## Computed densities of states near the Fermi level of crystals that contain lithium

For 9 crystals that contain lithium, the densities of states near the Fermi level were computed with FLEUR using WC. The values are collected in the table below. The structures used here are those obtained from a preceding relaxation with PBEsol. Unlike the other columns, the mean atomic mass requires no calculation, since it is fixed by the formula.

| crystal | structure | DOS within 0.2 eV of the Fermi level (states/eV per atom) | mean atomic mass (u) |
|---|---|---|---|
| LiLaSnP2 | Pmmm | 0.294 | 65.30 |
| Ca4Li2CdHg | R-3m | 0.945 | 60.90 |
| Li3Ga2 | R-3m | 0.185 | 32.05 |
| Li2PdH2 | I4/mmm | 0.090 | 24.46 |
| Li2InPb | P6_3/mmc | 0.431 | 83.97 |
| LiAg | CsCl type | 0.290 | 57.41 |
| Li2NbSe2 | P-4m2 | 1.058 | 52.95 |
| LiPbH3 | cubic perovskite | 0.138 | 43.43 |
| Li2MnCoO4 | I-4m2 | 0.220 | 23.97 |

Crystals with a higher density of states near the Fermi level tend to have a higher mean atomic mass as well. Counter to this trend, the density of states near the Fermi level of Li2NbSe2 (1.058 states/eV per atom) is higher than that of LiLaSnP2 (0.294 states/eV per atom), and yet the mean atomic mass of Li2NbSe2 (52.95 u) is lower than that of LiLaSnP2 (65.30 u). The highest density of states near the Fermi level in the table, 1.058 states/eV per atom, belongs to Li2NbSe2, whereas Li2PdH2 has the lowest, 0.090 states/eV per atom.